# Minimum direct gap, effective electron mass and effective hole mass of crystals of space group C2/m from calculation

The following table gives the minimum direct gap, effective electron mass and effective hole mass for 7 crystals of space group C2/m. These values come from LAK calculations carried out in VASP. All structures used here were relaxed beforehand with PBEsol. Mean atomic masses are obtained from the formula and are not results of the calculations.

| crystal | minimum direct gap (eV) | mean atomic mass (u) | electron mass (mₑ) | hole mass (mₑ) |
|---|---|---|---|---|
| V2CdO6 | 3.0 | 34.48 | 3.972 | 2.6 |
| Hf2Ti3O10 | 2.2 | 44.04 | 1.483 | 0.8 |
| ScAlN2 | 2.4 | 24.99 | 0.579 | 0.5 |
| Sc5Al2N7 | 2.0 | 26.91 | 0.341 | 0.4 |
| LiNbS3 | 1.0 | 39.21 | 0.563 | 0.4 |
| CdPb5Te6 | 1.4 | 159.50 | 0.184 | 0.3 |
| Si3Ge2 | 1.4 | 45.90 | 0.268 | 0.2 |

Values of the effective hole mass lie between 0.2 mₑ, for Si3Ge2, and 2.6 mₑ, for V2CdO6. A larger effective electron mass is, in most cases, accompanied by a larger effective hole mass. The trend does not hold for Si3Ge2 and CdPb5Te6. Although the effective electron mass of Si3Ge2 is larger (0.268 mₑ compared with 0.184 mₑ), its effective hole mass is smaller, at 0.2 mₑ against 0.3 mₑ.